Crystals of space group I4/mmm: density and volume per atom

We calculated the density and volume per atom of 12 crystals of space group I4/mmm with PBE, using the unnamed code, and collected the results in the table below. The mean atomic mass needs no calculation of this kind, since the formula fixes it.

| crystal | density (g/cm³) | mean atomic mass (u) | volume per atom (Å³) |
|---|---|---|---|
| Cd3SnS4 | 5.58 | 73.02 | 21.7 |
| MgNi2S3 | 4.47 | 39.65 | 14.7 |
| Sr3Nb | 3.97 | 88.94 | 37.2 |
| SbSe3 | 5.71 | 89.67 | 26.1 |
| CdHg2Te3 | 8.57 | 149.40 | 28.9 |
| ZnCd3O4 | 7.58 | 58.33 | 12.8 |
| ZnC2 | 3.20 | 29.80 | 15.5 |
| Bi2O | 9.48 | 144.65 | 25.3 |
| Si2Sn | 4.58 | 58.29 | 21.1 |
| CdSe4 | 5.11 | 85.66 | 27.8 |
| CdC2 | 4.24 | 45.48 | 17.8 |
| Be3Cd2Te | 5.07 | 63.24 | 20.7 |

- The largest volume per atom in the table belongs to Sr3Nb (37.2 Å³), and the smallest to ZnCd3O4 (12.8 Å³).
- On the whole, the volume per atom goes up with the mean atomic mass: where the mean atomic mass is higher, the volume per atom is mostly larger too.
- The trend does not hold for ZnCd3O4 and ZnC2. The mean atomic mass is 58.33 u for ZnCd3O4 and 29.80 u for ZnC2, while the volume per atom is 12.8 Å³ for ZnCd3O4, which is smaller than the 15.5 Å³ of ZnC2.
- The mean atomic mass barely differs between Sr3Nb (88.94 u) and SbSe3 (89.67 u), yet the volume per atom is 37.2 Å³ for the first and 26.1 Å³ for the second.